We calculated volume per atom and density for 13 crystals of two elements with SevenNet-0, using SevenNet. The table gives the results. Unlike the other columns, the mean atomic mass comes from the formula alone.

```
crystal   structure  volume per atom (Å³)  mean atomic mass (u)  density (g/cm³)
ScN        P6_3/mmc                 13.45                  29.5            3.639
AlSb       wurtzite                 30.25                  74.4            4.082
CuCl      rock salt                 16.65                  49.5            4.937
SiSn      rock salt                 22.57                  73.4            5.400
AlCo           R-3m                 12.79                  43.0            5.577
Zr2Cu        I4/mmm                 19.49                  82.0            6.987
Fe3N         P6_322                 10.13                  45.4            7.438
ZnNi         P4/mmm                 12.07                  62.0            8.537
TiAg3    Cu3Au type                 17.65                  92.9            8.738
GdCo5        P6/mmm                 13.95                  75.3            8.967
RbAu5        P6/mmm                 23.15                 178.4           12.798
Ta2Ni        I4/mcm                 15.80                 140.2           14.737
InAu3    Cu3Au type                 19.05                 176.4           15.377
```

Crystals with a higher density mostly have a higher mean atomic mass. Fe3N departs from this. Its density is higher than that of AlSb (7.438 g/cm³ against 4.082 g/cm³), yet its mean atomic mass is lower (45.4 u against 74.4 u). Density is mean atomic mass over volume per atom. The atoms of AlSb are heavier, but each occupies 30.25 Å³, against 10.13 Å³ in Fe3N, so AlSb is less dense.